Films that contain ruthenium, surface energy and density of states near the Fermi level from calculation

This table gives surface energy and density of states near the Fermi level for 14 films that contain ruthenium, all values calculated with PBEsol in the unnamed plane-wave code.

| crystal | crystal structure | film | surface energy (J/m²) | DOS within 0.2 eV of the Fermi level (states/eV per atom) |
|---|---|---|---|---|
| Ru2Mo(110) | C2/m | 7.8 Å | 3.361 | 1.030 |
| RuW(11-20) | R-3m | 5.5 Å | 3.083 | 1.142 |
| Ti4NbRu5(101) | P4/m | 8.4 Å | 3.057 | 0.780 |
| TiNbAl2Ru4(10-10) | R-3m | 6.2 Å | 3.008 | 0.667 |
| TaNb4Ru5(100) | C2/m | 19.9 Å | 2.644 | 0.663 |
| Al2RhRu(110) | P4/mmm | 4.2 Å | 2.556 | 1.005 |
| TiAl5Ru6(010) | Cmmm | 6.3 Å | 2.505 | 0.947 |
| Al2CoRu(110) | P4/mmm | 10.3 Å | 2.473 | 0.809 |
| CoRuSiGe(100) | P2_1 | 4.6 Å | 2.257 | 0.958 |
| RuO2(001) | rutile | 15.5 Å | 1.967 | 0.492 |
| Al2CuRu(110) | P4/mmm | 4.3 Å | 1.926 | 0.639 |
| Co3Ru2Si5(110) | P4/mmm | 4.1 Å | 1.600 | 0.653 |
| IrRuSiGe(110) | P4mm | 8.2 Å | 1.435 | 0.562 |
| ZnPdRuPb(110) | P4mm | 9.1 Å | 0.999 | 0.571 |

Among these crystals the surface energy is highest for Ru2Mo(110) (3.361 J/m²) and lowest for ZnPdRuPb(110) (0.999 J/m²). Crystals with a higher surface energy generally have a higher density of states near the Fermi level.

The tendency does not hold for TiNbAl2Ru4(10-10) and CoRuSiGe(100): the surface energy of TiNbAl2Ru4(10-10) is higher (3.008 J/m² against 2.257 J/m²), while its density of states near the Fermi level is lower (0.667 states/eV per atom against 0.958 states/eV per atom). A second deviation occurs between Ti4NbRu5(101) and Al2RhRu(110), where the higher surface energy belongs to Ti4NbRu5(101) (3.057 J/m² against 2.556 J/m²) but the density of states near the Fermi level of Ti4NbRu5(101), 0.780 states/eV per atom, is lower than that of Al2RhRu(110), 1.005 states/eV per atom. The surface energy of RuW(11-20) (3.083 J/m²) is close to that of Ti4NbRu5(101) (3.057 J/m²), while the density of states near the Fermi level is 1.142 states/eV per atom and 0.780 states/eV per atom respectively. The mean surface energy is 1.764 J/m² for the 3 crystals that contain silicon and 2.507 J/m² for the remainder.